# Computed formation energy and volume per atom across crystals of three elements

Calculations with PET-OMAD-S in UPET 0.3.1 gave the formation energy and volume per atom shown here. The set covers 11 crystals of three elements.

```json
[
  {"crystal": "Ta3VC4 (P2_1/m)", "formation energy (eV/atom)": -0.63, "volume per atom (Å³)": 10.4},
  {"crystal": "NaYS2 (R-3m)", "formation energy (eV/atom)": -1.90, "volume per atom (Å³)": 22.1},
  {"crystal": "V6AsN2 (P312)", "formation energy (eV/atom)": -0.63, "volume per atom (Å³)": 12.0},
  {"crystal": "MgBeSe2 (P3m1)", "formation energy (eV/atom)": -0.91, "volume per atom (Å³)": 21.3},
  {"crystal": "Ga4Sb3P (Cm)", "formation energy (eV/atom)": -0.15, "volume per atom (Å³)": 26.2},
  {"crystal": "TaMoN2 (Pmm2)", "formation energy (eV/atom)": -0.95, "volume per atom (Å³)": 10.3},
  {"crystal": "GeC2N4 (Pn-3m)", "formation energy (eV/atom)": 0.21, "volume per atom (Å³)": 23.2},
  {"crystal": "La4BiSb3 (Pm-3m)", "formation energy (eV/atom)": -1.02, "volume per atom (Å³)": 34.5},
  {"crystal": "Ga4PN3 (P3m1)", "formation energy (eV/atom)": -0.38, "volume per atom (Å³)": 13.2},
  {"crystal": "Si8GeSn3 (C2)", "formation energy (eV/atom)": 0.11, "volume per atom (Å³)": 23.4},
  {"crystal": "NaScPd2 (P4/mmm)", "formation energy (eV/atom)": -0.54, "volume per atom (Å³)": 18.4}
]
```

Top of the range in volume per atom: La4BiSb3, 34.5 Å³. Bottom: TaMoN2, 10.3 Å³. Sorting by volume per atom does not sort the formation energy in any clear way. Mean volume per atom: 14.7 Å³ for the 4 crystals that contain nitrogen, 22.3 Å³ for the others.